## Calculated degree of spin polarisation near the Fermi level, density of states near the Fermi level and net spin moment per atom for crystals of space group P-6m2

For 8 crystals of space group P-6m2, the degree of spin polarisation near the Fermi level, density of states near the Fermi level and net spin moment per atom were calculated with PBEsol using SIESTA 5.4.2, and the results are collected in the table. The crystal structures had been relaxed beforehand with r2SCAN. The mean atomic mass in the table was not a result of the calculations but followed from the formula of each crystal.

```
crystal    degree of spin polarisation (%)  DOS within 0.2 eV of the Fermi level (states/eV per atom)  mean atomic mass (u)  net moment per atom (μB)
Co6WMo                                   1                                                        0.9                 79.17                     0.155
CoCu2Sn                                 68                                                        1.4                 76.18                     0.403
Co4PtGe                                 58                                                        1.3                 83.91                     0.956
Mn4AsC2Cl                               27                                                        0.5                 44.27                     1.190
Fe4AsC2Cl                               42                                                        0.8                 44.72                     0.644
NiAg9                                   20                                                        0.4                102.95                     0.032
Fe9Ni                                   69                                                        1.2                 56.13                     2.411
NiCu9                                    7                                                        0.4                 63.06                     0.016
```

Across the table, the density of states near the Fermi level was generally higher for crystals whose degree of spin polarisation near the Fermi level was higher. Against this tendency, Mn4AsC2Cl had a higher degree of spin polarisation near the Fermi level than Co6WMo (27 % against 1 %) but a density of states near the Fermi level that was lower (0.5 states/eV per atom against 0.9 states/eV per atom). We compared the 3 crystals that contain cobalt with the rest: their mean density of states near the Fermi level was 1.2 states/eV per atom, compared with 0.7 states/eV per atom for the others.